On the formation energy, bulk modulus and Young's modulus of crystals of four elements

The formation energy, bulk modulus and Young's modulus of 19 crystals of four elements were calculated with PET-OMat-S by means of UPET 0.3.1. The values are reported in the table below.

| crystal | formation energy (eV/atom) | bulk modulus (GPa) | Young's modulus (GPa) |
|---|---|---|---|
| HfTi2NbN4 (C2/m) | -1.585 | 263 | 339.52 |
| MnFe3Ni7Pt5 (P2) | -0.193 | 165 | 231.56 |
| TiTaSiGe (Pmm2) | -0.319 | 142 | 138.73 |
| Mn2Al2GaSi (P4mm) | -0.251 | 121 | 155.51 |
| YZr2Al3Ni3 (Cm) | -0.632 | 115 | 132.89 |
| GaB2Sb2As (Imm2) | 0.183 | 82 | 141.20 |
| Fe3Ni4Pd2Pt3 (Pmm2) | -0.125 | 80 | 184.59 |
| KEuZn5Pd5 (Cmm2) | -0.474 | 78 | 93.34 |
| VZnCu2S4 (I-4) | -0.573 | 77 | 64.03 |
| GaCuSeS (Cc) | -0.523 | 67 | 80.41 |
| Al3SbAsP (C222_1) | -0.377 | 64 | 90.40 |
| ErYZnCd (F-43m) | -0.326 | 56 | 71.02 |
| AlGa3Sb2As2 (Fmm2) | -0.227 | 52 | 82.18 |
| TlFeAg2S4 (I-4) | -0.175 | 51 | 39.47 |
| LuMgZn3In3 (P-4m2) | -0.145 | 49 | 45.35 |
| Y3Au3SeS5 (R3) | -1.087 | 46 | 33.40 |
| MgCd5Te3Se3 (P3m1) | -0.617 | 39 | 36.52 |
| GaIn3Bi3As (Pmm2) | 0.000 | 34 | 42.99 |
| KMnP2S7 (C2) | -0.531 | 14 | 18.37 |

- The Young's modulus ranges from 18.37 GPa for KMnP2S7 to 339.52 GPa for HfTi2NbN4.
- The bulk modulus tends to be higher where the Young's modulus is higher.
- Comparison of Fe3Ni4Pd2Pt3 with TiTaSiGe shows a departure from this pattern. The Young's modulus of Fe3Ni4Pd2Pt3 is higher (184.59 GPa compared with 138.73 GPa), whereas its bulk modulus is lower (80 GPa compared with 142 GPa).
- Of the crystals listed, 3 contain nickel. Their mean Young's modulus is 183.01 GPa, against 92.03 GPa for the others.

Calculations of this kind do not show whether all of these crystals can be made, and some of them exist only on paper.